### Log entry: basal-plane Drude plasma energy, shear modulus and Poisson's ratio of crystals of space group P4/mmm

Here are basal-plane Drude plasma energy, shear modulus and Poisson's ratio for 9 crystals of space group P4/mmm. All values come from PBEsol calculations run in VASP 6.6.1.

| crystal | basal-plane Drude plasma energy (eV) | shear modulus (GPa) | Poisson's ratio |
|---|---|---|---|
| TaNbAg2 | 7.8 | 40 | 0.3929 |
| TiTaB2 | 6.3 | 136 | 0.2498 |
| TiAl2Rh | 5.2 | 70 | 0.3072 |
| TaAlCo2 | 5.1 | 99 | 0.3019 |
| TaAl2Ru3 | 5.0 | 124 | 0.2778 |
| Al2RhIr | 4.6 | 105 | 0.3019 |
| Ti3Cu2Mo | 4.4 | 45 | 0.3652 |
| TiTaSi2 | 4.3 | 50 | 0.3488 |
| InAgPt2 | 3.9 | 64 | 0.3461 |

Sorting by Poisson's ratio leaves the basal-plane Drude plasma energy column without any clear trend. Mean basal-plane Drude plasma energy: 5.7 eV for the 5 crystals that contain tantalum, 4.5 eV for all others.